## Computed c-axis product of resistivity and mean free path, elastic constant C44 and elastic constant C33 of crystals that contain hafnium

Below are c-axis product of resistivity and mean free path, elastic constant C44 and elastic constant C33 for 14 crystals that contain hafnium. Every value comes from r2SCAN calculations done in the unnamed plane-wave code.

| crystal | structure | c-axis product of resistivity and mean free path (×10⁻¹⁶ Ω m²) | C44 (GPa) | C33 (GPa) |
|---|---|---|---|---|
| HfWSi | P3m1 | 43.75 | 88.96 | 259.43 |
| Hf2C | CdI2 type | 24.59 | 28.46 | 292.55 |
| HfRuN | P3m1 | 6.49 | 51.10 | 377.03 |
| HfNbN | P4/nmm | 13.24 | 117.37 | 407.67 |
| ZrHf2CN2 | P-3m1 | 9.69 | 197.09 | 477.75 |
| HfVWC2 | R3m | 15.67 | 145.35 | 489.77 |
| Hf2TiC3 | P-3m1 | 24.87 | 191.94 | 491.05 |
| ZrHfC2 | P4/mmm | 29.44 | 176.46 | 495.43 |
| HfTi2C3 | P-3m1 | 23.25 | 190.22 | 495.48 |
| ZrHf2C2N | P-3m1 | 28.90 | 192.40 | 496.75 |
| Hf2TiCN2 | P-3m1 | 11.74 | 197.87 | 497.76 |
| Hf2NbC2N | P3m1 | 25.34 | 201.35 | 498.51 |
| HfTi2C3 | I4/mmm | 24.82 | 180.44 | 523.01 |
| HfNbCN | P4/mmm | 7.26 | 151.47 | 564.87 |

At the top of the range sits HfWSi, with a c-axis product of resistivity and mean free path of 43.75 ×10⁻¹⁶ Ω m². HfRuN is at the bottom with 6.49 ×10⁻¹⁶ Ω m². No clear relation between c-axis product of resistivity and mean free path and elastic constant C44 shows up in this table. Among the 7 crystals that contain nitrogen, the mean c-axis product of resistivity and mean free path comes to 14.67 ×10⁻¹⁶ Ω m², while the others have a mean of 26.63 ×10⁻¹⁶ Ω m². Caveat: calculations of this kind say nothing about whether each of these crystals can be made. Some exist only on paper.